Calculated band gaps for crystals of space group Pmm2

Calculated values only: band gaps of 8 crystals of space group Pmm2, obtained with VASP 6.6.1 at the HSE06 level. The crystal structures were relaxed beforehand with PBEsol. Mean atomic mass follows from the chemical formula alone and is given for comparison.

| crystal | mean atomic mass (u) | band gap (eV) |
|---|---|---|
| KLaTi2O6 | 37 | 3.348 |
| CaMgAsBr | 55 | 1.826 |
| Ba2TiRuO6 | 52 | 0.000 |
| AlGaAsP | 51 | 1.901 |
| TiPbSO2 | 64 | 1.195 |
| Sr2ScNbO6 | 41 | 2.612 |
| TiAlNi6 | 53 | 0.000 |
| AlGaInP3 | 51 | 2.055 |

In general, the band gap falls as the mean atomic mass rises, with a few departures. Not every pair fits. CaMgAsBr has 55 u for the mean atomic mass and Ba2TiRuO6 has 52 u, but the band gap of CaMgAsBr (1.826 eV) is larger than that of Ba2TiRuO6 (0.000 eV). With mean atomic masses of 52 u and 51 u, Ba2TiRuO6 and AlGaInP3 are close, but their band gaps of 0.000 eV and 2.055 eV are not.